Computed basal-plane thermal expansion coefficient at 300 K, volume per atom, elastic constant C33 and elastic constant C12 for crystals of space group P6_3/mmc

The table below lists the basal-plane thermal expansion coefficient at 300 K, volume per atom, elastic constant C33 and elastic constant C12 of 9 crystals of space group P6_3/mmc, all calculated with PET-OMAD-S in UPET 0.3.1.

```
crystal	basal-plane thermal expansion coefficient at 300 K (×10⁻⁶/K)	volume per atom (Å³)	C33 (GPa)	C12 (GPa)
KCuTe	11.5	28.028	34	34.54
SrAgP	11.4	22.505	79	47.90
Ag	21.4	16.620	187	83.22
Na3As	41.6	24.873	52	17.51
KZnP	29.7	23.728	42	33.77
Ti3Ga	2.6	15.716	213	122.85
InAgO2	10.2	14.677	305	71.51
HfBeSi	8.9	13.836	249	60.62
LiO	28.4	7.978	195	61.00
```

The largest volume per atom in the table belongs to KCuTe (28.028 Å³). The smallest volume per atom belongs to LiO (7.978 Å³). On the whole, volume per atom and elastic constant C33 pull in opposite directions here: where the volume per atom is larger, the elastic constant C33 is usually lower. Exceptions exist. For InAgO2, the volume per atom is 14.677 Å³ and the elastic constant C33 305 GPa, for LiO they are 7.978 Å³ and 195 GPa, so the volume per atom of InAgO2 is larger while its elastic constant C33 is higher.